The table lists the density of states near the Fermi level, degree of spin polarisation near the Fermi level and net spin moment per atom of 11 crystals of space group P4/mmm, calculated with WC in Quantum ESPRESSO. All structures had been relaxed with PBEsol before these calculations. The mean atomic mass is not a computed result. It follows from the chemical formula.

| crystal | DOS within 0.2 eV of the Fermi level (states/eV per atom) | mean atomic mass (u) | degree of spin polarisation (%) | net moment per atom (μB) |
|---|---|---|---|---|
| Ti2CoCu | 1.236 | 55 | 0.5 | 0.1 |
| Al2CoIr | 0.320 | 76 | 15.1 | 0.0 |
| Co2NiIr | 1.445 | 92 | 33.4 | 1.0 |
| Co2NiRu | 1.381 | 69 | 34.1 | 0.8 |
| FePt | 0.633 | 125 | 37.0 | 1.6 |
| NiAg2Rh | 1.305 | 94 | 50.4 | 0.3 |
| Fe5Pd4Pt | 0.634 | 90 | 53.6 | 1.6 |
| FePd | 0.630 | 81 | 56.0 | 1.6 |
| Fe5Co4Pt | 0.709 | 71 | 56.4 | 2.1 |
| Fe6NiPt | 0.921 | 74 | 59.3 | 2.1 |
| Ga2Fe6C | 0.713 | 54 | 69.5 | 1.1 |

The highest degree of spin polarisation near the Fermi level in the table belongs to Ga2Fe6C (69.5 %), the lowest to Ti2CoCu (0.5 %). The degree of spin polarisation near the Fermi level and the net spin moment per atom broadly increase together across the table. Compare NiAg2Rh and Co2NiIr. The degree of spin polarisation near the Fermi level is higher for NiAg2Rh (50.4 %) than for Co2NiIr (33.4 %), while the net spin moment per atom is smaller for NiAg2Rh (0.3 μB) than for Co2NiIr (1.0 μB). A further exception is Ga2Fe6C, which has a higher degree of spin polarisation near the Fermi level than FePt (69.5 % against 37.0 %), yet its net spin moment per atom is smaller: 1.1 μB against 1.6 μB. Averaged over the 6 crystals that contain iron, the degree of spin polarisation near the Fermi level is 55.3 %. The remaining crystals average 26.7 %.